### Transverse speed of sound, elastic constant C11 and density of crystals that contain carbon

The table below lists the transverse speed of sound, elastic constant C11 and density of 9 crystals that contain carbon, all calculated with PBEsol in VASP.

```
crystal           transverse speed of sound (km/s)  C11 (GPa)  density (g/cm³)
GePbC2 (P-4m2)                                 3.3        284              8.6
Ni6Cu2C (Fm-3m)                                2.9        291              8.9
Si2PbC3 (P6_3mc)                               4.2        337              6.5
Nb6CN2 (P-31m)                                 3.9        437              8.3
MgCo3C (Pm-3m)                                 4.3        443              6.8
V2C (P-3m1)                                    4.0        467              6.0
ZrMoC2 (P-6m2)                                 4.3        508              7.8
TaC (WC type)                                  3.2        536             14.1
VC (rock salt)                                 6.2        702              6.0
```

Taken as a whole, the entries with a higher transverse speed of sound show a lower density in most cases. One departure concerns MgCo3C and V2C. The transverse speed of sound is 4.3 km/s for MgCo3C and 4.0 km/s for V2C, while the density is 6.8 g/cm³ and 6.0 g/cm³ respectively, so the density of MgCo3C is higher despite the higher transverse speed of sound.